# Crystals that contain molybdenum: densities of states near the Fermi level

Calculated values (LDA, CP2K) of the densities of states near the Fermi level are tabulated for 10 crystals that contain molybdenum. Geometries: relaxed earlier with PBE. Values of mean atomic mass follow directly from the chemical formula.

| crystal | mean atomic mass (u) | DOS within 0.2 eV of the Fermi level (states/eV per atom) |
|---|---|---|
| TiMoSi4 (Amm2) | 42.69 | 0.574 |
| CrMoC2 (R-3m) | 42.99 | 0.520 |
| TiMoN (I4_1md) | 52.61 | 0.871 |
| MoN (P6_3/mmc) | 54.98 | 0.399 |
| LaMnTlMoO6 (F-43m) | 59.02 | 0.346 |
| VNi4Mo (C2/m) | 63.61 | 0.800 |
| MoSiGe (I4mm) | 65.55 | 0.151 |
| CoMo2 (fluorite) | 83.61 | 1.390 |
| GaMo3 (Pm-3n) | 89.39 | 0.472 |
| AgMo4 (Fmmm) | 98.33 | 0.636 |

The density of states near the Fermi level of CoMo2, 1.390 states/eV per atom, is the highest density of states near the Fermi level in the table. At the other end stands MoSiGe with 0.151 states/eV per atom. In this set, the mean atomic mass and the density of states near the Fermi level appear unrelated.